## Computed distance to the site's neighbours and change in volume per atom of point defects in crystals that contain tellurium

The table lists the distance to the site's neighbours and change in volume per atom of 8 point defects in crystals that contain tellurium, which we calculate with PBE in the unnamed code.

| crystal | crystal structure | defect | mean distance to neighbours (Å) | change in volume (%) |
|---|---|---|---|---|
| SnPbTeS | R3m | Al-doped, cell of 28 atoms | 2.402 | -2.7 |
| CdHgTeSe | R3m | As-doped, cell of 28 atoms | 2.615 | -0.6 |
| Cd2TeSe | P-4m2 | V-doped, cell of 32 atoms | 2.615 | -0.9 |
| PdTe2 | Pa-3 | Ir-doped, cell of 24 atoms | 2.686 | -0.5 |
| Mn3NiTe4 | P2/m | 6.25% Sb | 2.760 | -0.7 |
| MnZn2Te3 | Imm2 | Cl-doped, cell of 36 atoms | 2.879 | 0.1 |
| LiGaTe2 | R3m | 25% Hg | 2.887 | 4.3 |
| ZnCd3Hg2Te6 | P3m1 | 12.5% In | 2.895 | 0.8 |

Among the crystals, LiGaTe2 with 25% Hg reaches the largest change in volume per atom with 4.3 %, while Al-doped SnPbTeS shows the smallest change in volume per atom with -2.7 %. The change in volume per atom and the distance to the site's neighbours tend to move together: where the change in volume per atom is larger, the distance to the site's neighbours is usually larger too. A case that does not fit is the comparison of As-doped CdHgTeSe (change in volume per atom -0.6 %, distance to the site's neighbours 2.615 Å) with Mn3NiTe4 with 6.25% Sb (change in volume per atom -0.7 %, distance to the site's neighbours 2.760 Å), where the larger change in volume per atom is accompanied by a smaller distance to the site's neighbours.